## Table of shear modulus, volume per atom and longitudinal speed of sound for crystals of space group Cmmm

Below you will find 9 crystals of space group Cmmm, each with its shear modulus, volume per atom and longitudinal speed of sound as calculated in MACE with MACE-MPA-0.

```
crystal   shear modulus (GPa)  volume per atom (Å³)  longitudinal speed of sound (km/s)
ZrV                     22.69                18.310                               4.410
TiTaAl2                 66.74                16.325                               5.849
WMo                    132.54                15.840                               5.933
AlMo                    72.61                15.285                               6.659
Mn2AlGa2                37.75                14.207                               4.837
YTaO4                   75.10                13.592                               6.314
Zr2HfVN4               118.18                11.397                               6.690
CoNi2Cu                 93.21                11.152                               5.956
ZrFeH2                  51.80                 9.034                               5.875
```

There is a tendency for a higher shear modulus to go with a higher longitudinal speed of sound. It is a tendency, not a strict rule. An example that does not fit is WMo, whose shear modulus of 132.54 GPa is higher than the 72.61 GPa of AlMo, while its longitudinal speed of sound, at 5.933 km/s, is lower than the 6.659 km/s of AlMo. Zr2HfVN4 has the highest longitudinal speed of sound in the table, at 6.690 km/s. The lowest longitudinal speed of sound belongs to ZrV, at 4.410 km/s.